I've put the minimum direct gap and volume per atom of 9 crystals of space group P-3m1 that contain germanium into the table below. The figures come from r2SCAN calculations run in the unnamed plane-wave code.

| crystal | minimum direct gap (eV) | volume per atom (Å³) |
|---|---|---|
| Cs2RbGe3I9 | 0.57 | 41.72 |
| GeSn2Te3 | 0.23 | 30.49 |
| SiGe5 | 0.56 | 22.30 |
| SiGe2 | 1.04 | 21.80 |
| Si2Ge | 1.31 | 20.97 |
| Lu2Ge2O5 | 1.10 | 14.36 |
| ZrGe3Sn2O9 | 2.87 | 13.80 |
| Hf2GeN4 | 0.93 | 13.70 |
| Hf2GeO6 | 2.80 | 10.21 |

The volume per atom ranges from 10.21 Å³ for Hf2GeO6 up to 41.72 Å³ for Cs2RbGe3I9. There is a general tendency for the minimum direct gap to be smaller where the volume per atom is larger. Take Si2Ge and Hf2GeN4, which do not fit: the volume per atom of Si2Ge is larger (20.97 Å³, against 13.70 Å³ for Hf2GeN4), whilst its minimum direct gap is larger (1.31 eV, against 0.93 eV). The 3 crystals that contain oxygen have a mean volume per atom of 12.79 Å³, compared with 25.16 Å³ for the rest.